Lattice parameter a, elastic constant C11, elastic constant C44 and density for crystals with the Heusler structure that contain tungsten

For 11 crystals with the Heusler structure that contain tungsten, the table lists lattice parameter a, elastic constant C11, elastic constant C44 and density as calculated at the PBE level in GPAW 26.7.0.

| crystal | a (Å) | C11 (GPa) | C44 (GPa) | density (g/cm³) |
|---|---|---|---|---|
| TaV2W | 6.2523 | 313.4 | 47 | 12.68 |
| RuWSi2 | 6.0083 | 347.8 | 44 | 10.45 |
| V2RuW | 6.0906 | 440.0 | 101 | 11.37 |
| RuWMo2 | 6.2812 | 357.3 | 110 | 12.78 |
| AlNi2W | 5.9132 | 231.0 | 108 | 10.54 |
| NbWMo2 | 6.3903 | 442.8 | 93 | 11.93 |
| RuWGe2 | 6.1863 | 297.2 | 26 | 12.07 |
| NbAlW2 | 6.3797 | 222.5 | 116 | 12.47 |
| AlFe2W | 5.8643 | 262.9 | 133 | 10.62 |
| LiRu2W | 6.0395 | 338.6 | 89 | 11.85 |
| TaWMo2 | 6.3951 | 450.1 | 100 | 14.14 |

At the top end of density is TaWMo2 with 14.14 g/cm³. At the bottom end is RuWSi2 with 10.45 g/cm³. Crystals with a higher density mostly have a larger lattice parameter a as well. TaV2W goes against this. Its density is higher than that of NbWMo2 (12.68 g/cm³ against 11.93 g/cm³), yet its lattice parameter a is smaller (6.2523 Å against 6.3903 Å). Among the 3 entries that contain molybdenum, the density averages 12.95 g/cm³. The remaining crystals average 11.51 g/cm³.